Crystals of space group P4mm that contain iridium: c-axis Drude plasma energy and lattice parameter a

This screening covers 14 crystals of space group P4mm that contain iridium. For each crystal, the c-axis Drude plasma energy and lattice parameter a were computed at the PBEsol level using the unnamed code.

```
crystal    c-axis Drude plasma energy (eV)  a (Å)
CuPtIrRu                               5.1  2.706
Al3NiIrRu                              4.0  2.976
PtRhIr2                                6.8  2.712
TiAlRhIr                               2.1  3.097
AlCuIrRu                               3.2  2.853
TiAlCoIr                               3.6  2.964
TaAlCoIr                               5.7  2.842
IrRuSiGe                               5.3  2.899
TiIrRuGe                               2.3  3.133
TiIrRuW                                2.8  3.035
TiCoIr2                                3.1  3.153
Al3NiPtIr                              5.1  2.933
NbPtIrRu                               3.4  2.731
VIrRuGe                                6.0  2.841
```

Of all crystals listed, PtRhIr2 has the highest c-axis Drude plasma energy (6.8 eV). TiAlRhIr has the lowest c-axis Drude plasma energy (2.1 eV). There is an inverse tendency between c-axis Drude plasma energy and lattice parameter a. Crystals with a higher c-axis Drude plasma energy mostly show a smaller lattice parameter a.

IrRuSiGe and NbPtIrRu run against this trend. IrRuSiGe has the higher c-axis Drude plasma energy (5.3 eV against 3.4 eV). Yet its lattice parameter a is larger, at 2.899 Å against 2.731 Å. The mean c-axis Drude plasma energy is 2.8 eV for the 5 crystals that contain titanium. It is 5.0 eV for all other crystals listed.